**A table of mean nearest-neighbour distance, formation energy and density for crystals that contain nitrogen**

This table gathers calculated values of mean nearest-neighbour distance, formation energy and density for 17 crystals that contain nitrogen. The calculations used LDA and were run in VASP. We list the mean atomic mass for reference. It follows from the formula.

```json
[
  {"crystal": "ZnSnN2", "structure": "Pca2_1", "mean nearest-neighbour distance (Å)": 2.01, "mean atomic mass (u)": 53, "formation energy (eV/atom)": -0.17, "density (g/cm³)": 6.69},
  {"crystal": "TaNb4VN6", "structure": "P-6", "mean nearest-neighbour distance (Å)": 2.05, "mean atomic mass (u)": 57, "formation energy (eV/atom)": -1.52, "density (g/cm³)": 8.89},
  {"crystal": "Zr2Hf3N5", "structure": "R-3m", "mean nearest-neighbour distance (Å)": 2.23, "mean atomic mass (u)": 79, "formation energy (eV/atom)": -2.21, "density (g/cm³)": 11.55},
  {"crystal": "Y3ZnN", "structure": "Pm-3m", "mean nearest-neighbour distance (Å)": 2.53, "mean atomic mass (u)": 69, "formation energy (eV/atom)": -0.97, "density (g/cm³)": 5.65},
  {"crystal": "V2N", "structure": "I4_1/amd", "mean nearest-neighbour distance (Å)": 1.92, "mean atomic mass (u)": 39, "formation energy (eV/atom)": -1.16, "density (g/cm³)": 6.29},
  {"crystal": "Ga5InN6", "structure": "P3m1", "mean nearest-neighbour distance (Å)": 1.94, "mean atomic mass (u)": 46, "formation energy (eV/atom)": -0.66, "density (g/cm³)": 6.46},
  {"crystal": "Al2GaN3", "structure": "P6_3mc", "mean nearest-neighbour distance (Å)": 1.89, "mean atomic mass (u)": 28, "formation energy (eV/atom)": -1.43, "density (g/cm³)": 4.35},
  {"crystal": "InBi2N3", "structure": "P-3m1", "mean nearest-neighbour distance (Å)": 2.44, "mean atomic mass (u)": 96, "formation energy (eV/atom)": 0.37, "density (g/cm³)": 10.69},
  {"crystal": "ScInN2", "structure": "C2/m", "mean nearest-neighbour distance (Å)": 2.23, "mean atomic mass (u)": 47, "formation energy (eV/atom)": -1.14, "density (g/cm³)": 6.72},
  {"crystal": "MgGeSn2N4", "structure": "I-4", "mean nearest-neighbour distance (Å)": 1.99, "mean atomic mass (u)": 49, "formation energy (eV/atom)": -0.26, "density (g/cm³)": 5.79},
  {"crystal": "MgGePb2N4", "structure": "I-4", "mean nearest-neighbour distance (Å)": 2.01, "mean atomic mass (u)": 71, "formation energy (eV/atom)": -0.05, "density (g/cm³)": 7.93},
  {"crystal": "AlIn3N4", "structure": "Cm", "mean nearest-neighbour distance (Å)": 2.01, "mean atomic mass (u)": 53, "formation energy (eV/atom)": -0.52, "density (g/cm³)": 6.43},
  {"crystal": "ZrNbCN", "structure": "I4_1md", "mean nearest-neighbour distance (Å)": 2.22, "mean atomic mass (u)": 53, "formation energy (eV/atom)": -1.28, "density (g/cm³)": 7.65},
  {"crystal": "CrWMo6N8", "structure": "Pm", "mean nearest-neighbour distance (Å)": 2.10, "mean atomic mass (u)": 58, "formation energy (eV/atom)": -0.81, "density (g/cm³)": 10.12},
  {"crystal": "Ga5InSbN5", "structure": "P3m1", "mean nearest-neighbour distance (Å)": 2.01, "mean atomic mass (u)": 55, "formation energy (eV/atom)": -0.44, "density (g/cm³)": 6.41},
  {"crystal": "Si5SnN8", "structure": "Pm", "mean nearest-neighbour distance (Å)": 1.75, "mean atomic mass (u)": 27, "formation energy (eV/atom)": -1.13, "density (g/cm³)": 3.93},
  {"crystal": "HfTiCN", "structure": "R3m", "mean nearest-neighbour distance (Å)": 2.17, "mean atomic mass (u)": 63, "formation energy (eV/atom)": -1.59, "density (g/cm³)": 9.95}
]
```

As a general tendency, the mean atomic mass is higher in crystals whose density is higher. The trend does not hold for ScInN2 and Y3ZnN. Although ScInN2 has the higher density (6.72 g/cm³ versus 5.65 g/cm³), its mean atomic mass of 47 u is lower than the 69 u of Y3ZnN. The lower density of Y3ZnN compared with ScInN2 follows from its volume per atom of 20.342 Å³ against 11.599 Å³, which outweighs its heavier atoms.

Whether each of these crystals can actually be made is not settled by such calculations, and some are known only on paper.